In the following table I have gathered the formation energy, effective electron mass and mean nearest-neighbour distance of 13 crystals that contain barium, which were obtained from r2SCAN calculations carried out in the unnamed plane-wave code. The column for mean atomic mass follows from the formula alone and is therefore not a calculated result.

```
crystal,structure,formation energy (eV/atom),electron mass (mₑ),mean nearest-neighbour distance (Å),mean atomic mass (u)
K5BaSrSb3,I-4m2,-0.781,0.2,3.58,78.57
BaSrCa2Sb2O,Imm2,-1.827,0.2,2.80,80.66
Ba4CdO5,I4/m,-2.397,0.4,2.54,74.17
Ba4Zr3HfO12,P4/mmm,-3.613,0.5,2.27,59.67
Ba3ZrHf2O9,P4/mmm,-3.636,0.5,2.26,66.95
Ba3SrZr2Sn2O12,I4mm,-3.031,0.3,2.23,55.57
Ba6SiSnO10,I-42m,-2.826,0.6,2.18,62.82
Ba2TiSnO6,P4/mmm,-2.939,0.4,2.17,53.72
BaCaHf2O6,I4mm,-3.578,0.6,2.16,63.04
Ba2AlSbO6,P4/mmm,-2.648,0.3,2.13,51.94
Ba3HfTi2O9,Cmm2,-3.490,0.7,2.11,55.35
Ba5Ta2Nb2O15,P-3m1,-3.271,0.9,2.10,61.43
BaSrTe4O12,Amm2,-1.648,1.1,2.00,51.52
```

With a mean nearest-neighbour distance of 2.13 Å, Ba2AlSbO6 is very close to Ba5Ta2Nb2O15 at 2.10 Å, yet the effective electron mass of Ba2AlSbO6 is 0.3 mₑ compared with 0.9 mₑ for Ba5Ta2Nb2O15. The mean nearest-neighbour distance and the effective electron mass appear to be inversely linked, since a larger mean nearest-neighbour distance generally comes with a smaller effective electron mass in this set. Not all crystals fit this pattern, as the case of Ba4Zr3HfO12 and Ba2AlSbO6 shows: the mean nearest-neighbour distance of Ba4Zr3HfO12 is larger (2.27 Å against 2.13 Å), while its effective electron mass is larger (0.5 mₑ against 0.3 mₑ). Among the 3 crystals that contain antimony, the effective electron mass averages 0.2 mₑ, whereas the other crystals average 0.6 mₑ.